Below are volume per atom, Poisson's ratio and Young's modulus of 13 crystals that contain potassium. None of the values is measured. They were computed in SevenNet with SevenNet-0. Mean atomic mass is derived from the formula. It is not an output of the calculations.

| crystal | structure | volume per atom (Å³) | Poisson's ratio | mean atomic mass (u) | Young's modulus (GPa) |
|---|---|---|---|---|---|
| K2NbVO6 | P4/mmm | 12.5 | 0.258 | 31.80 | 250.38 |
| KNiF3 | cubic perovskite | 13.5 | 0.295 | 30.96 | 85.87 |
| K2Si2Sn2O7 | P-3m1 | 16.5 | 0.263 | 37.21 | 62.04 |
| K2TaNbO6 | Fm-3m | 13.2 | 0.247 | 44.80 | 265.79 |
| KMnF3 | cubic perovskite | 15.5 | 0.291 | 30.21 | 68.55 |
| KMnH3 | cubic perovskite | 11.4 | 0.253 | 19.41 | 56.82 |
| KNaTa2O6 | P4/mmm | 12.9 | 0.262 | 52.00 | 267.75 |
| K2Na3CuSb2 | R3m | 30.3 | 0.326 | 56.78 | 16.88 |
| K2ZrZnSe4 | F-43m | 43.7 | 0.478 | 68.84 | 9.14 |
| KBa4Sb3O | I4/mcm | 37.3 | 0.292 | 107.74 | 23.89 |
| CsKGaAgF6 | F-43m | 17.2 | 0.409 | 46.36 | 24.01 |
| K2TaNbO6 | P4/mmm | 13.2 | 0.248 | 44.80 | 266.43 |
| KPdF3 | cubic perovskite | 16.0 | 0.375 | 40.50 | 47.36 |

- The Poisson's ratio spans from 0.247 for K2TaNbO6 (Fm-3m) to 0.478 for K2ZrZnSe4.
- The volume per atom and the Poisson's ratio tend to rise together. Crystals with a larger volume per atom mostly have a higher Poisson's ratio.
- K2Si2Sn2O7 and KNiF3 form an exception. K2Si2Sn2O7 has a larger volume per atom (16.5 Å³ against 13.5 Å³). Its Poisson's ratio is lower all the same (0.263 against 0.295).
- A mean Poisson's ratio of 0.262 holds for the 6 crystals that contain oxygen. The remaining ones average 0.347.